## Density of states near the Fermi level, change in volume per atom and distance to the site's neighbours of point defects in crystals that contain hafnium

For 10 point defects in crystals that contain hafnium, the density of states near the Fermi level, change in volume per atom and distance to the site's neighbours given below were calculated with r2SCAN, using VASP.

| crystal | crystal structure | defect | DOS within 0.4 eV of the Fermi level (states/eV per atom) | change in volume (%) | mean distance to neighbours (Å) |
|---|---|---|---|---|---|
| Hf2GaSb3 | P-4m2 | 25% W | 0.346 | −3.3 | 2.916 |
| Zr2HfN3 | P-3m1 | 25% Nb | 0.318 | −1.9 | 2.269 |
| HfNbCN | P3m1 | 11.1% W | 0.201 | −0.5 | 2.196 |
| HfZn2 | cubic Laves | 6.25% Ta | 0.856 | −0.5 | 3.014 |
| Zr3HfCN3 | P3m1 | 16.7% O | 0.237 | 0.2 | 2.469 |
| HfTa2C3 | I4/mmm | Zr-doped, cell of 30 atoms | 0.279 | 0.3 | 2.288 |
| Zr5HfN6 | P-6m2 | 16.7% C | 0.246 | 1.4 | 2.288 |
| Hf2TlC | P6_3/mmc | 25% S | 0.344 | 3.2 | 2.541 |
| Hf2TiCN2 | P3m1 | Ge-doped, cell of 24 atoms | 0.285 | 5.2 | 2.431 |
| Hf4N3 | I4/mmm | 25% Bi | 0.381 | 12.2 | 2.589 |

The density of states near the Fermi level ranges from 0.201 states/eV per atom for HfNbCN with 11.1% W to 0.856 states/eV per atom for HfZn2 with 6.25% Ta. Crystals with a larger distance to the site's neighbours generally have a higher density of states near the Fermi level as well. Although Zr3HfCN3 with 16.7% O has a larger distance to the site's neighbours than Zr2HfN3 with 25% Nb (2.469 Å and 2.269 Å), its density of states near the Fermi level of 0.237 states/eV per atom is lower than the 0.318 states/eV per atom of Zr2HfN3 with 25% Nb. The 6 crystals in the table that contain nitrogen differ in mean density of states near the Fermi level from the others: 0.278 states/eV per atom compared with 0.456 states/eV per atom.